Calculations with rev-vdW-DF2, run in VASP, supply the density, volume per atom and formation energy of the 16 crystals of space group P4/nmm in the table. The mean atomic mass does not come from the calculations but follows directly from the formula.

| crystal | density (g/cm³) | volume per atom (Å³) | mean atomic mass (u) | formation energy (eV/atom) |
|---|---|---|---|---|
| CdSnTeSe | 6.568 | 27.7 | 109.42 | -0.37 |
| NaAuSe | 7.096 | 23.3 | 99.64 | -0.29 |
| MgSn2Se3 | 4.926 | 28.0 | 83.11 | -0.51 |
| Sn2PbO3 | 7.234 | 18.8 | 82.10 | -1.37 |
| SnS | 4.975 | 25.2 | 75.38 | -0.46 |
| CsLiSe | 4.242 | 28.6 | 72.94 | -1.26 |
| CaPbCl4 | 4.088 | 26.3 | 64.85 | -1.73 |
| SrSn2O3 | 4.828 | 21.4 | 62.17 | -1.73 |
| ZnSn2O3 | 5.609 | 17.3 | 58.47 | -1.35 |
| CuSn2O3 | 5.741 | 16.8 | 58.16 | -1.15 |
| ZnCdO2 | 6.079 | 14.3 | 52.45 | -0.94 |
| Cd2FeClO3 | 6.159 | 14.0 | 52.02 | -1.09 |
| SrSnF4 | 4.907 | 15.9 | 47.05 | -3.21 |
| CuGeO2 | 5.201 | 13.4 | 42.04 | -0.88 |
| ZnCu2O3 | 5.308 | 12.5 | 40.08 | -0.75 |
| Ca2FeClO3 | 3.685 | 14.1 | 31.35 | -2.45 |

At the top of the range in volume per atom stands CsLiSe with 28.6 Å³. At the bottom stands ZnCu2O3 with 12.5 Å³. On the whole, the volume per atom grows with the mean atomic mass: where the mean atomic mass is higher, the volume per atom is mostly larger too.

Compare NaAuSe with CsLiSe: the mean atomic mass of NaAuSe, 99.64 u, exceeds that of CsLiSe, 72.94 u, yet the volume per atom of NaAuSe, 23.3 Å³, is smaller than the 28.6 Å³ of CsLiSe. The 4 crystals that contain selenium have a mean volume per atom of 26.9 Å³, the others one of 17.5 Å³. With almost equal mean atomic mass (83.11 u for MgSn2Se3, 82.10 u for Sn2PbO3), the two crystals still reach quite different values of volume per atom, 28.0 Å³ and 18.8 Å³. Calculations like these do not establish that every crystal here can be made. Several exist only on paper.